Table of minimum direct gap and mean nearest-neighbour distance for crystals that contain tantalum

In this experiment the minimum direct gap and mean nearest-neighbour distance of 10 crystals that contain tantalum were computed with PBE, and GPAW was used for all runs. The table collects the results. Calculations of this kind do not show whether all of these crystals can be made, and some of them exist only on paper.

| crystal | minimum direct gap (eV) | mean nearest-neighbour distance (Å) |
|---|---|---|
| KTaO3 (cubic perovskite) | 2.755 | 2.18 |
| Ba2ScTaO6 (Pmm2) | 1.505 | 2.18 |
| MgZrTa2O8 (Cm) | 3.345 | 1.95 |
| Sr2TaInO6 (Fm-3m) | 4.071 | 2.19 |
| Ta3NbO10 (Amm2) | 2.691 | 1.88 |
| LiTaO3 (P4/mbm) | 2.741 | 2.07 |
| TaVO5 (I4mm) | 0.164 | 1.82 |
| TaSbS5 (Pm) | 0.411 | 2.32 |
| NaTaN2 (R-3m) | 1.875 | 2.22 |
| Ba2TaAlO6 (Fm-3m) | 3.558 | 2.17 |

The minimum direct gap and the mean nearest-neighbour distance show no clear relation in this table. No crystal here exceeds TaSbS5 in mean nearest-neighbour distance, which reaches 2.32 Å, and none falls below TaVO5, which comes to 1.82 Å.